Ionisation energy, electron affinity and band gap of films with (001) faces that contain silicon

Listed are 14 films with (001) faces that contain silicon together with their ionisation energy, electron affinity and band gap. The values were calculated in VASP 6.6.1 with r2SCAN. The structural parameters on which these values rest were obtained in an earlier relaxation with PBEsol.

| crystal | crystal structure | film | ionisation energy (eV) | electron affinity (eV) | band gap (eV) |
|---|---|---|---|---|---|
| Mg6SiGe2(001) | Immm | 13.5 Å | 4.028 | 3.41 | 0.62 |
| Si3Ge(001) | P2/m | 20.1 Å, H-capped | 4.478 | 3.73 | 0.75 |
| SiGe7(001) | C2/m | 8.0 Å, H-capped | 4.646 | 3.22 | 1.43 |
| SiGe2H(001) | – | 10 Å, H-capped, H at the surface | 4.731 | 3.50 | 1.23 |
| SiGe(001) | C2/m | 13.4 Å, H-capped | 4.860 | 3.68 | 1.18 |
| Si3Ge2(001) | C2/m | 10.6 Å, H-capped | 5.032 | 3.56 | 1.48 |
| Si(001) | diamond | 13.6 Å, H-capped | 5.087 | 3.86 | 1.23 |
| SiGe2Cl(001) | – | 10 Å, H-capped, Cl at the surface | 6.042 | 5.01 | 1.04 |
| TiSiO4(001) | P2_1 | 4.8 Å | 6.476 | 5.23 | 1.24 |
| SiGeN2O(001) | P2_1 | 9.6 Å | 6.746 | 3.56 | 3.19 |
| Si5Se2O8(001) | – | 9 Å, Se at the surface | 6.774 | 3.91 | 2.86 |
| SiGeO4(001) | P-42_1m | 11.2 Å | 6.776 | 5.26 | 1.51 |
| Si5S2O8(001) | – | 9 Å, S at the surface | 7.368 | 3.95 | 3.41 |
| SiO2(001) | – | 9 Å, O at the surface | 8.407 | 4.18 | 4.23 |

Crystals with a higher ionisation energy tend, on the whole, to have a larger electron affinity as well. SiGeN2O(001) and Si(001) illustrate that the relation is not strict: SiGeN2O(001) has the higher ionisation energy of the two (6.746 eV against 5.087 eV), yet the smaller electron affinity (3.56 eV against 3.86 eV). SiGeN2O(001) and SiGeO4(001) have nearly the same ionisation energy, 6.746 eV and 6.776 eV, yet differ clearly in electron affinity, with 3.56 eV against 5.26 eV.